The table below lists the distance to the site's neighbours and maximum gap near the Fermi level of 18 germanium-doped crystals, as calculated with PBEsol in VASP 6.6.1.

| crystal | crystal structure | defect | mean distance to neighbours (Å) | max. gap near the Fermi level (eV) |
|---|---|---|---|---|
| TaVO5 | P4/nmm | Ge-doped, cell of 28 atoms | 1.744 | 2.1 |
| ScInN2 | R-3m | Ge-doped, cell of 28 atoms | 2.534 | 1.0 |
| LiBeAs | P4/nmm | Ge-doped, cell of 24 atoms | 2.333 | 0.7 |
| Al2In2SbP3 | Pm | Ge-doped, cell of 32 atoms | 2.508 | 0.7 |
| GaAlN2 | P3m1 | Ge-doped, +1.6% biaxial strain in the (0001) plane, cell of 32 atoms | 1.970 | 2.2 |
| GaP | wurtzite | Ge-doped, cell of 36 atoms | 2.380 | 0.8 |
| Al5Sb2As2P | Cm | Ge-doped, cell of 30 atoms | 2.461 | 0.4 |
| AlIn2SbP2 | Imm2 | Ge-doped, cell of 30 atoms | 2.531 | 0.5 |
| AlGa2P3 | P3m1 | Ge-doped, cell of 24 atoms | 2.395 | 0.9 |
| K3Ag3As2 | R-3m | Ge-doped, cell of 32 atoms | 2.556 | 0.7 |
| AlGaO3 | Cm | Ge-doped, cell of 30 atoms | 2.043 | 2.4 |
| Al2AsP | R3m | Ge-doped, −1.2% biaxial strain in the (0001) plane, cell of 28 atoms | 2.431 | 1.0 |
| GaInP2 | Pm | Ge-doped, cell of 24 atoms | 2.492 | 0.2 |
| AlGa3P4 | P-42m | Ge-doped, +2.4% biaxial strain in the (001) plane, cell of 32 atoms | 2.423 | 1.0 |
| AlGaIn2O6 | R3 | Ge-doped, cell of 40 atoms | 1.971 | 1.8 |
| In2O3 | R-3c | Ge-doped, cell of 30 atoms | 1.979 | 0.8 |
| LiNbO3 | R-3 | Ge-doped, cell of 40 atoms | 1.918 | 3.5 |
| Hf3N4 | I-43d | Ge-doped, cell of 28 atoms | 2.513 | 0.3 |

In general, the larger the maximum gap near the Fermi level, the smaller the distance to the site's neighbours, with some exceptions. One departure from the trend concerns Ge-doped ScInN2 and Ge-doped LiBeAs. With a maximum gap near the Fermi level of 1.0 eV, Ge-doped ScInN2 lies above Ge-doped LiBeAs at 0.7 eV, but its distance to the site's neighbours, 2.534 Å, is larger than that of Ge-doped LiBeAs, 2.333 Å.

The maximum gap near the Fermi level ranges from 0.2 eV for Ge-doped GaInP2 to 3.5 eV for Ge-doped LiNbO3. Taking separately the 5 crystals that contain oxygen, one obtains a mean maximum gap near the Fermi level of 2.1 eV. The other crystals give a mean of 0.8 eV.